The table below lists the Drude plasma energy, density and product of resistivity and mean free path of 9 crystals of space group R3m, all calculated with PBEsol in the unnamed plane-wave code.

| crystal | Drude plasma energy (eV) | density (g/cm³) | resistivity × mean free path (×10⁻¹⁶ Ω m²) |
|---|---|---|---|
| HfWMoC2 | 4.8 | 12.926 | 9.1 |
| ZrTaCN | 6.8 | 10.831 | 9.2 |
| ZrHfC | 4.0 | 9.541 | 14.5 |
| Nb3CN | 5.2 | 8.115 | 8.8 |
| TiMoGe | 2.2 | 7.452 | 21.8 |
| TiMoC | 3.4 | 6.938 | 13.1 |
| TiVCN | 5.1 | 5.718 | 9.3 |
| Zr2CN | 3.9 | 5.601 | 15.9 |
| TiAlCN | 1.7 | 4.490 | 64.8 |

Of all the crystals listed, HfWMoC2 has the highest density (12.926 g/cm³) and TiAlCN the lowest density (4.490 g/cm³). Crystals with a larger product of resistivity and mean free path tend to have a lower density. ZrTaCN and Nb3CN do not fit the pattern. The product of resistivity and mean free path of ZrTaCN, 9.2 ×10⁻¹⁶ Ω m², is larger than that of Nb3CN, 8.8 ×10⁻¹⁶ Ω m², but its density is higher: 10.831 g/cm³ versus 8.115 g/cm³. A mean density of 6.149 g/cm³ for the 4 crystals that contain titanium stands against 9.403 g/cm³ for all the others. Compare ZrTaCN and TiVCN: nearly equal in product of resistivity and mean free path (9.2 ×10⁻¹⁶ Ω m² and 9.3 ×10⁻¹⁶ Ω m²), they differ clearly in density (10.831 g/cm³ and 5.718 g/cm³).